Using GPAW with WC, the minimum direct gap, mean nearest-neighbour distance and density were calculated for 13 crystals that contain zinc. The table below shows what came out.

| crystal | minimum direct gap (eV) | mean nearest-neighbour distance (Å) | density (g/cm³) |
|---|---|---|---|
| ZnS (wurtzite) | 2.13 | 2.319 | 4.21 |
| ZnS (zinc blende) | 2.06 | 2.319 | 4.21 |
| MgZnO2 (R3m) | 1.61 | 1.969 | 4.27 |
| Zn6SeS5 (P3m1) | 1.55 | 2.327 | 4.43 |
| ZnAlInTe2S2 (C2) | 0.94 | 2.417 | 4.68 |
| MgZnCdSe3 (P3m1) | 0.95 | 2.513 | 4.77 |
| LiZnAs (half-Heusler) | 0.60 | 2.552 | 4.78 |
| LiZnN (half-Heusler) | 0.62 | 2.111 | 4.95 |
| ZnSe (zinc blende) | 1.22 | 2.438 | 5.37 |
| ZnCdSe2 (R3m) | 0.60 | 2.488 | 5.55 |
| ZnCdSe2 (P-4m2) | 0.70 | 2.497 | 5.56 |
| ZnO (zinc blende) | 0.60 | 1.969 | 5.75 |
| ZnGaInTe4 (I-4) | 0.94 | 2.665 | 5.85 |

We might expect a steady trend when one element moves down its group. In ZnO 5.75 g/cm³, ZnS (zinc blende) 4.21 g/cm³, ZnSe 5.37 g/cm³, however, the density goes up at some steps and down at others. Comparing any two crystals in the table, the one with the higher density will usually have the smaller minimum direct gap. This is a general pattern rather than a rule without exceptions. ZnGaInTe4 does not follow this pattern. Its density of 5.85 g/cm³ is higher than the 4.78 g/cm³ of LiZnAs, yet its minimum direct gap, 0.94 eV, is larger than that of LiZnAs (0.60 eV). A second exception appears when we compare ZnSe with ZnAlInTe2S2. The density of ZnSe is 5.37 g/cm³, against 4.68 g/cm³ for ZnAlInTe2S2, yet its minimum direct gap of 1.22 eV is larger than the 0.94 eV of ZnAlInTe2S2. Taking the mean density over the 4 crystals that contain sulfur gives 4.38 g/cm³. For the remaining crystals, the mean is 5.21 g/cm³.